# A table of minimum optical phonon frequency and Poisson's ratio for crystals of three elements

Let me start with what is in the table: 7 crystals of three elements and their minimum optical phonon frequency and Poisson's ratio, each value from a UPET calculation with PET-OMAD-S.

| crystal | structure | min. optical phonon at Γ (cm⁻¹) | Poisson's ratio |
|---|---|---|---|
| TaNb5As6 | P-6m2 | 63 | 0.2603 |
| KPbCl3 | cubic perovskite | −73 | 0.3434 |
| Na3PSe4 | I-43m | 59 | 0.3545 |
| NbV4Si3 | I4/mcm | 117 | 0.2654 |
| W5Si9Ge | Imm2 | 122 | 0.1899 |
| BeGeBi2 | P3m1 | 30 | 0.2974 |
| BaIr2P2 | I4/mmm | 82 | 0.2601 |

Of all the crystals here, Na3PSe4 gives the highest Poisson's ratio, 0.3545, and W5Si9Ge the lowest Poisson's ratio, 0.1899. Most of the time, the crystal with the higher minimum optical phonon frequency is the one with the lower Poisson's ratio. One exception is Na3PSe4 against KPbCl3: Na3PSe4 has the higher minimum optical phonon frequency (59 cm⁻¹ against −73 cm⁻¹), yet its Poisson's ratio is higher, 0.3545 against 0.3434.

Quick point about the phonon table. Negative entries stand for imaginary frequencies, so any row with one belongs to a structure that isn't stable in this arrangement.